# Results for crystals that contain hafnium: density of states near the Fermi level and maximum atomic spin moment

With Quantum ESPRESSO 7.5, the density of states near the Fermi level and maximum atomic spin moment were computed at the LDA level for 8 crystals that contain hafnium, which are collected in the following table. Relaxed structures from PBEsol served as input for the calculations reported here. The mean atomic mass is not a calculated result but follows directly from the chemical formula.

```
crystal       structure  mean atomic mass (u)  DOS within 0.2 eV of the Fermi level (states/eV per atom)  max. spin moment of an atom (μB)
HfCoNiSi2         I-4m2                 70.46                                                       0.75                              0.00
Hf2VCN2            I4mm                 74.66                                                       0.53                              0.00
HfCo2       cubic Laves                 98.79                                                       1.33                              0.06
Sr2HfRuO6          C2/m                 55.08                                                       0.33                              0.99
BaHfFe2O6        P4/mmm                 52.35                                                       0.52                              1.69
Hf2TiCrN4          Pmm2                 64.11                                                       0.39                              1.76
ZrHf2Cr2N5          R3m                 62.22                                                       0.43                              1.91
Hf3CrN4           Pm-3m                 80.44                                                       0.35                              2.47
```

The maximum atomic spin moment and the density of states near the Fermi level largely run in opposite directions: the higher the density of states near the Fermi level, the smaller the maximum atomic spin moment in most cases. An exception to this tendency is ZrHf2Cr2N5: its density of states near the Fermi level is higher than that of Sr2HfRuO6 (0.43 states/eV per atom against 0.33 states/eV per atom), yet its maximum atomic spin moment is larger (1.91 μB against 0.99 μB). Whether each of these crystals can actually be made is not established by such calculations, and some are known only on paper.